This table presents the Drude plasma energy and maximum zone-centre phonon frequency without LO shift of 7 crystals of space group I4/mmm. The values were computed with PBE using VASP.

```
crystal,Drude plasma energy (eV),"max. phonon at Γ, no LO shift (cm⁻¹)"
Sc2Ge2B,3.8,819.35
Al3Ni,7.2,366.07
BaAl4,3.8,328.76
TiTaAl2,4.9,313.74
Ti2Cd,3.1,268.65
AgW4,3.9,210.99
NiAg3,5.3,185.56
```

No clear relation between the Drude plasma energy and the maximum zone-centre phonon frequency without LO shift appears in this table. For the 3 crystals that contain aluminium, the Drude plasma energy averages 5.3 eV. The other crystals have a mean value of 4.0 eV.